## Calculated maximum atomic spin moment, volume per atom, formation energy and band gap on the k-point mesh for crystals that contain cobalt

We used VASP with PBE+U to calculate the maximum atomic spin moment, volume per atom, formation energy and band gap on the k-point mesh of 12 crystals that contain cobalt. The table shows what came out. A gap below 0.1 eV counts as zero.

| crystal | structure | max. spin moment of an atom (μB) | volume per atom (Å³) | formation energy (eV/atom) | gap on the k-point mesh (eV) |
|---|---|---|---|---|---|
| Ba3Nb2CoO9 | C2/m | 2.74 | 14.1 | -3.06 | 1.9 |
| RbKCoF5 | C2/m | 3.23 | 16.5 | -2.70 | 2.3 |
| La3Co5GeO14 | P1 | 3.00 | 13.3 | -2.26 | 1.5 |
| KVCoO4 | Pnma | 2.68 | 15.3 | -2.04 | 2.4 |
| Li2Co2TeO6 | C2/m | 2.71 | 10.9 | -1.73 | 1.5 |
| Cs2CoSe2O6 | C2/m | 2.75 | 18.4 | -1.58 | 3.1 |
| K2Co2Bi2O7 | C2/m | 2.94 | 19.7 | -1.53 | 1.3 |
| K2Co3O4 | C2/c | 2.63 | 15.0 | -1.38 | 1.5 |
| KCoAg2O3 | Pnma | 2.87 | 18.6 | -0.87 | 0.5 |
| Gd4In5Co2 | P2/m | 7.00 | 24.4 | -0.35 | 0.0 |
| EuCoSn3 | Cmmm | 6.73 | 25.3 | -0.32 | 0.0 |
| Eu2Mn12Co5 | R-3m | 6.66 | 13.7 | 0.18 | 0.0 |

Crystals with a larger band gap on the k-point mesh mostly have a lower formation energy. Cs2CoSe2O6 and Ba3Nb2CoO9 depart from this pattern. The band gap on the k-point mesh is larger for Cs2CoSe2O6 (3.1 eV) than for Ba3Nb2CoO9 (1.9 eV), yet the formation energy of Cs2CoSe2O6, at -1.58 eV/atom, is higher than the -3.06 eV/atom found for Ba3Nb2CoO9.